Listed below are 8 crystals with the cubic perovskite structure and their mean nearest-neighbour distance, formation energy, density and minimum direct gap, each computed in Quantum ESPRESSO 7.5 with PBE.

```
crystal  mean nearest-neighbour distance (Å)  formation energy (eV/atom)  density (g/cm³)  minimum direct gap (eV)
KNbO3                                   2.18                      -2.523              4.6                     2.19
LaGaO3                                  2.12                      -2.579              7.1                     3.63
LaScO3                                  2.20                      -3.315              5.7                     2.85
CsNbO3                                  2.24                      -2.255              6.4                     1.38
HfGeO3                                  2.22                      -2.105              7.2                     1.87
CaLiF3                                  2.04                      -3.358              3.3                     6.60
NaNbO3                                  2.15                      -2.492              4.3                     2.42
KSnI3                                   3.39                      -0.964              3.6                     0.44
```

In general, the mean nearest-neighbour distance is smaller where the minimum direct gap is larger. Compare LaScO3 and KNbO3: the minimum direct gap is larger for LaScO3 (2.85 eV against 2.19 eV), whereas the mean nearest-neighbour distance of LaScO3 is larger (2.20 Å against 2.18 Å). This does not follow the tendency. The smallest mean nearest-neighbour distance was calculated for CaLiF3, 2.04 Å, whereas KSnI3 reaches the largest mean nearest-neighbour distance in the set, 3.39 Å.